Here are 10 crystals of space group I-4m2 with their formation energy and Fermi velocity. Every value comes from a PBEsol calculation run in the unnamed code.

| crystal | formation energy (eV/atom) | mean Fermi velocity (×10⁵ m/s) |
|---|---|---|
| AlCuAg2 | −0.0763 | 10.0 |
| SiSn | 0.2731 | 12.6 |
| GePb | 0.2675 | 11.8 |
| AlCoCuIr | −0.1905 | 2.6 |
| PtGe | −0.0887 | 7.4 |
| ZnGaCuIr | −0.2391 | 7.2 |
| TiAl2Ag | −0.1898 | 3.8 |
| NbAl2Ni | −0.2677 | 2.9 |
| PdPtSi | −0.7253 | 6.8 |
| NbRuGe2 | −0.1359 | 4.0 |

There is a clear tendency here for a higher Fermi velocity to come with a higher formation energy. Not every crystal fits. PdPtSi has a Fermi velocity of 6.8 ×10⁵ m/s and AlCoCuIr one of 2.6 ×10⁵ m/s, so the Fermi velocity of PdPtSi is higher. Yet the formation energy of PdPtSi is lower: −0.7253 eV/atom against −0.1905 eV/atom. SiSn has the highest formation energy in the table, at 0.2731 eV/atom, and PdPtSi the lowest, at −0.7253 eV/atom.